## Results for crystals that contain tungsten: minimum direct gaps

Below: minimum direct gaps for 6 crystals that contain tungsten, as calculated with PBEsol in FLEUR. The calculations started from structures already relaxed with rVV10. Mean atomic mass was not a result of the runs. It was worked out from each formula.

<table>
<tr><th>crystal</th><th>minimum direct gap (eV)</th><th>mean atomic mass (u)</th></tr>
<tr><td>WS2 (P6_3/mmc)</td><td>1.66</td><td>82.65</td></tr>
<tr><td>WTe2 (P6_3/mmc)</td><td>0.89</td><td>146.35</td></tr>
<tr><td>WMoS4 (P-6m2)</td><td>1.39</td><td>68.01</td></tr>
<tr><td>WSe2 (P6_3/mmc)</td><td>1.38</td><td>113.93</td></tr>
<tr><td>WMoTe4 (P-6m2)</td><td>0.83</td><td>131.70</td></tr>
<tr><td>WMoSe4 (P-6m2)</td><td>1.18</td><td>99.28</td></tr>
</table>

The largest minimum direct gap in the table was found for WS2, at 1.66 eV. The smallest minimum direct gap was that of WMoTe4, at 0.83 eV. The table showed a tendency for the mean atomic mass to be lower in crystals whose minimum direct gap was larger.

One case ran the other way: WS2, with the larger minimum direct gap (1.66 eV against 1.39 eV for WMoS4), had a mean atomic mass of 82.65 u, higher than the 68.01 u of WMoS4. The series WMoS4 1.39 eV, WMoSe4 1.18 eV, WMoTe4 0.83 eV showed the minimum direct gap falling at each step down the group. Similar minimum direct gap did not mean similar mean atomic mass here. For WMoS4 and WSe2 the minimum direct gap was 1.39 eV and 1.38 eV, while the mean atomic mass was 68.01 u and 113.93 u.